### Band gap and mean nearest-neighbour distance of films that contain magnesium

We calculated the band gap and mean nearest-neighbour distance of 9 films that contain magnesium with r2SCAN, using GPAW. The results are listed below.

| crystal | crystal structure | film | band gap (eV) | mean nearest-neighbour distance (Å) |
|---|---|---|---|---|
| MgCdSeS(11-20) | P3m1 | 6.3 Å | 2.88 | 2.4558 |
| MgPbTeSe(11-20) | R3m | 6.4 Å | 0.98 | 2.7342 |
| Mg2Si(111) | antifluorite | 11.0 Å | 0.82 | 2.7094 |
| MgTe(10-10) | wurtzite | 11.9 Å | 3.09 | 2.7424 |
| LiMgAs(110) | half-Heusler | 4.4 Å | 2.00 | 2.5798 |
| MgC2(001) | I4/mmm | 14.1 Å | 2.47 | 1.5670 |
| MgCdHgTe3(010) | Imm2 | 4.6 Å | 2.00 | 2.7499 |
| MgSe(001) | rock salt | 10.9 Å | 2.72 | 2.6777 |
| MgSnAs2(110) | I-42d | 4.3 Å | 1.56 | 2.5245 |

In this table the band gap and the mean nearest-neighbour distance show no clear relation. The band gap ranges from 0.82 eV for Mg2Si(111) to 3.09 eV for MgTe(10-10).